The table below lists the mean nearest-neighbour distance, electron affinity, surface energy and minimum direct gap of 14 films with (100) faces that contain antimony. All values were calculated with r2SCAN in VASP 6.6.1.

| crystal | crystal structure | film | mean nearest-neighbour distance (Å) | electron affinity (eV) | surface energy (J/m²) | minimum direct gap (eV) |
|---|---|---|---|---|---|---|
| CdSb2(100) | Pna2_1 | 17.0 Å | 2.8070 | 3.52 | 0.3 | 1.20 |
| GaIn2Sb3(100) | Imm2 | 6.8 Å | 2.7226 | 4.40 | 0.5 | 0.78 |
| Ga2InSb3(100) | I-4m2 | 6.6 Å | 2.6975 | 4.50 | 0.5 | 0.44 |
| Al2InSb3(100) | I-4m2 | 4.4 Å | 2.6539 | 3.68 | 0.5 | 1.50 |
| Al3Ga2Sb5(100) | Imm2 | 4.4 Å | 2.6107 | 3.70 | 0.5 | 1.62 |
| Al2Ga3Sb5(100) | Imm2 | 4.3 Å | 2.6094 | 3.77 | 0.5 | 1.57 |
| AlGa2Sb3(100) | I-4m2 | 4.4 Å | 2.6094 | 3.91 | 0.5 | 1.26 |
| Ga3Sb2As(100) | I-4m2 | 8.5 Å | 2.5468 | 4.08 | 0.6 | 0.69 |
| Ga3In2SbAs4(100) | I-4m2 | 8.4 Å | 2.5197 | 3.86 | 0.6 | 0.83 |
| Ga2InSbAs2(100) | Imm2 | 8.4 Å | 2.5103 | 3.78 | 0.5 | 1.27 |
| Al2GaSb2As(100) | Imm2 | 4.3 Å | 2.4794 | 3.64 | 0.5 | 1.93 |
| Al2GaSbAs2(100) | I-4m2 | 8.4 Å | 2.4783 | 4.04 | 0.7 | 1.33 |
| NaSbO3(100) | Pnma | 11.0 Å | 2.0070 | 5.04 | 1.5 | 1.49 |
| MgSb2O6(100) | P4_2/mnm | 7.1 Å | 1.9474 | 6.23 | 1.5 | 2.34 |

The largest electron affinity in the table belongs to MgSb2O6(100) (6.23 eV), and the smallest to CdSb2(100) (3.52 eV). In this table, a higher surface energy mostly goes along with a larger electron affinity. One exception is Ga3In2SbAs4(100) compared with Ga2InSb3(100): its surface energy is higher, 0.6 J/m² against 0.5 J/m², but its electron affinity of 3.86 eV is smaller than the 4.50 eV of Ga2InSb3(100). The 10 crystals that contain gallium have a mean electron affinity of 3.97 eV, against 4.62 eV for the rest.